Computed minimum direct gap, maximum zone-centre phonon frequency without LO shift and effective hole mass for a set of crystals of space group P3m1

The following table contains calculated minimum direct gap, maximum zone-centre phonon frequency without LO shift and effective hole mass for 11 crystals of space group P3m1. All calculations used r2SCAN+rVV10 and were run in the unnamed plane-wave code.

| crystal | minimum direct gap (eV) | max. phonon at Γ, no LO shift (cm⁻¹) | hole mass (mₑ) |
|---|---|---|---|
| In4Se3S | 0.92 | 267 | 0.2 |
| Zr2SeS3 | 1.37 | 341 | 0.3 |
| AlInBN3 | 1.41 | 1113 | 0.6 |
| Ga3InSe4 | 1.13 | 303 | 0.3 |
| SiPbN2 | 1.65 | 952 | 0.5 |
| MgZrGe2O5 | 1.51 | 746 | 4.3 |
| YAlBN3 | 2.34 | 1067 | 0.9 |
| Ga3InTeSe3 | 0.85 | 297 | 0.2 |
| Zn2TeSe | 1.00 | 214 | 0.3 |
| SnPBr | 1.36 | 316 | 0.6 |
| YGaP2 | 1.42 | 354 | 1.3 |

Crystals with a larger minimum direct gap generally also have a higher maximum zone-centre phonon frequency without LO shift, although the trend is not without exceptions. SiPbN2 and AlInBN3 depart from this trend: SiPbN2 has the larger minimum direct gap (1.65 eV against 1.41 eV), yet its maximum zone-centre phonon frequency without LO shift is lower (952 cm⁻¹ against 1113 cm⁻¹). The mean maximum zone-centre phonon frequency without LO shift is 1044 cm⁻¹ for the 3 crystals that contain nitrogen and 355 cm⁻¹ for those that do not. A similar minimum direct gap does not imply a similar maximum zone-centre phonon frequency without LO shift: AlInBN3 and YGaP2 have a minimum direct gap of 1.41 eV and 1.42 eV respectively, whereas their maximum zone-centre phonon frequencies without LO shift are 1113 cm⁻¹ and 354 cm⁻¹.

It should be borne in mind that these calculations give no indication of whether every crystal listed can be synthesised. Some are known only as hypothetical structures.